## Table of mean nearest-neighbour distance, elastic constant C11 and minimum optical phonon frequency for crystals that contain cadmium

The table lists the mean nearest-neighbour distance, elastic constant C11 and minimum optical phonon frequency of 12 crystals that contain cadmium. All values were calculated with Stillinger-Weber in LAMMPS.

```
crystal      structure  mean nearest-neighbour distance (Å)  C11 (GPa)  min. optical phonon at Γ (cm⁻¹)
CdHg4S5          I-4m2                                2.534        106                            45.21
CdZnS2           P-4m2                                2.402        137                           131.57
CdHg6Te4Se3        R3m                                2.704         70                            17.51
Cd5Te4Se           I-4                                2.719         70                            73.23
ZnCd7Te8          P3m1                                2.769         74                            18.51
Zn3Cd5SeS7        P3m1                                2.440        128                            31.15
CdTe            P6_422                                2.891         56                            22.38
Cd4Hg2TeSe5       P3m1                                2.636         82                            27.25
Cd4HgSe5         I-4m2                                2.622         94                            46.71
Cd5Te4Se         I-4m2                                2.757         75                            41.68
Cd5TeSeS3          R3m                                2.564        100                            41.54
Cd2Hg6Se3S5       P3m1                                2.554         97                            20.65
```

A larger mean nearest-neighbour distance tended to go with a lower elastic constant C11 in this table. Not every pair followed it. Cd5Te4Se (I-4m2) had a larger mean nearest-neighbour distance than CdHg6Te4Se3 (2.757 Å against 2.704 Å), but an elastic constant C11 of 75 GPa, which was higher than the 70 GPa of CdHg6Te4Se3. Averaged over the 5 crystals that contain sulfur, the elastic constant C11 was 114 GPa. For the remaining crystals the mean was 74 GPa. Of all entries, CdZnS2 had the highest elastic constant C11, at 137 GPa, and CdTe the lowest, at 56 GPa.